Table of volume per atom and density for crystals that contain silicon

For 12 crystals that contain silicon, the volume per atom and density were calculated with optB88-vdW in SIESTA. The results follow.

```
crystal             volume per atom (Å³)  density (g/cm³)
SiSe2 (Ibam)                      28.583             3.60
Si3Sn4C (P3m1)                    25.974             4.56
Si3Sn (P2_1/m)                    24.201             3.48
ZrTi2NbSi4 (Cmmm)                 16.236             5.01
Ti6Nb2Si7Ge (Pmmm)                15.491             4.97
TiPdSi2 (P2_1/m)                  15.453             5.65
Si3C (P3m1)                       15.340             2.61
HfTi3Si8 (Amm2)                   15.265             4.96
Ti3Si4Ge2 (C222)                  15.168             4.88
WMoSi4 (Cmme)                     13.980             7.76
Ni3Pd2PtSi3 (Pm)                  13.369             9.22
NiSi (Pmmn)                       11.970             6.02
```

Ni3Pd2PtSi3 shows the highest density of the set, 9.22 g/cm³, and Si3C the lowest, 2.61 g/cm³. A higher density generally goes with a smaller volume per atom.

The trend does not hold for Si3Sn4C against Si3C. Although Si3Sn4C has a higher density, 4.56 g/cm³ compared with 2.61 g/cm³, its volume per atom of 25.974 Å³ is larger than the 15.340 Å³ of Si3C. The higher density of Si3Sn4C follows from its heavier atoms, 71 u on average against 24 u for Si3C. This outweighs its larger volume per atom, since density is mean atomic mass divided by volume per atom.